## Calculated values of density and volume per atom for crystals of three elements

I computed the density and volume per atom of 8 crystals of three elements at the PBE level with the unnamed plane-wave code, and the table below summarizes the values. I derived the mean atomic mass from the chemical formula, not from the calculations.

| crystal | structure | density (g/cm³) | volume per atom (Å³) | mean atomic mass (u) |
|---|---|---|---|---|
| Bi2Te2O3 | Cmm2 | 7.96 | 21.51 | 103 |
| La2Zr2O | P6/mmm | 4.16 | 37.99 | 95 |
| Li3Ta2Sb3 | Pm-3m | 7.11 | 21.84 | 94 |
| CdSb2C | I-42d | 6.29 | 24.30 | 92 |
| Ti2Te2S | P-3m1 | 5.49 | 23.16 | 77 |
| Mg3CdSe4 | Pm-3m | 4.79 | 21.72 | 63 |
| K2Be2Pt | P4/mmm | 3.59 | 26.92 | 58 |
| Mg3CdS2 | P6/mmm | 1.81 | 38.18 | 42 |

I obtain the largest volume per atom for Mg3CdS2, with 38.18 Å³, and the smallest for Bi2Te2O3, with 21.51 Å³. In general, the density is lower where the volume per atom is larger, though not in every case. The tendency does not hold for CdSb2C and Mg3CdSe4. The volume per atom of CdSb2C is larger (24.30 Å³, against 21.72 Å³ for Mg3CdSe4). Its density is higher (6.29 g/cm³, against 4.79 g/cm³). Although CdSb2C has the larger volume per atom, it is the denser of the two because its atoms are heavier on average: 92 u against 63 u for Mg3CdSe4.